Crystals of space group R3m: band gaps from calculation

Listed here are 13 crystals of space group R3m together with their band gaps, which were obtained from HSE06@PBE calculations in GPAW 26.7.0. For every crystal, the structure entering these calculations had first been relaxed with PBEsol. The mean atomic mass is not a calculated result but follows directly from the chemical formula.

| crystal | band gap (eV) | mean atomic mass (u) |
|---|---|---|
| AgAuI2 | 1.142 | 139.66 |
| Cs2Tl2I3Cl3 | 1.071 | 116.16 |
| In2AsP | 0.729 | 83.88 |
| Al2Ga2SbAs3 | 1.024 | 67.49 |
| KSe3Cl | 1.673 | 62.29 |
| ZrSn2N4 | 1.991 | 54.95 |
| ZrGe2N4 | 1.970 | 41.79 |
| YAlN2 | 2.990 | 35.98 |
| HfSi3O8 | 6.106 | 32.56 |
| ZrSi2N4 | 3.469 | 29.06 |
| LiInH2F2 | 3.224 | 26.96 |
| CaPCN | 2.316 | 24.27 |
| B12AsP | 3.317 | 16.83 |

Crystals with a higher mean atomic mass tend to have a smaller band gap. Compared with CaPCN, HfSi3O8 has a higher mean atomic mass (32.56 u vs. 24.27 u) and still a larger band gap (6.106 eV vs. 2.316 eV), contrary to the trend. No uniform trend of the band gap accompanies the steps down the group in ZrSi2N4 3.469 eV, ZrGe2N4 1.970 eV, ZrSn2N4 1.991 eV. Of all entries, In2AsP has the smallest band gap at 0.729 eV, whereas HfSi3O8 reaches 6.106 eV, the largest band gap listed.